Table of transverse speed of sound, formation energy and Poisson's ratio for crystals that contain tellurium

The table below lists the transverse speed of sound, formation energy and Poisson's ratio of 15 crystals that contain tellurium, all calculated with PET-OMat-S in UPET.

```
crystal       structure  transverse speed of sound (km/s)  formation energy (eV/atom)  Poisson's ratio
Ru4Te5Se3            R3                              2.95                     -0.3323             0.24
RuTe2              Pa-3                              2.93                     -0.3202             0.23
Be6Te5Se             Cm                              2.90                     -0.4372             0.21
Be3Cd2TeS4          R3m                              2.45                     -0.5909             0.31
Al2GaTe3           C2/m                              2.13                     -0.2362             0.27
Zn3Cd2TeS4          R3m                              2.11                     -0.6126             0.33
Li2Ga2TeSe3        Fmm2                              2.01                     -0.8182             0.29
MgHgTeSe         P4/mmm                              1.85                     -0.4722             0.30
Cd6TeSe4S          P3m1                              1.71                     -0.5857             0.34
PtGeTeS             R3m                              1.70                     -0.0622             0.34
Pb4Te2SeS          P2/m                              1.67                     -0.4723             0.28
Cu6TeSCl2            C2                              1.64                     -0.1896             0.39
Cd8Te3Se4S          R3m                              1.60                     -0.5461             0.35
Ag2HgSiTeSe3         Cm                              1.54                     -0.2174             0.35
Hg3SnTe2S2       P4/mmm                              1.38                     -0.0463             0.35
```

The Poisson's ratio and the transverse speed of sound run roughly against each other in this table, in that a higher Poisson's ratio usually comes with a lower transverse speed of sound. This does not hold for Zn3Cd2TeS4 and Pb4Te2SeS. The Poisson's ratio of Zn3Cd2TeS4 is higher (0.33 against 0.28), but its transverse speed of sound of 2.11 km/s is higher than the 1.67 km/s of Pb4Te2SeS. Of the crystals in the table, 3 contain mercury. Their mean transverse speed of sound is 1.59 km/s, while that of the others is 2.15 km/s.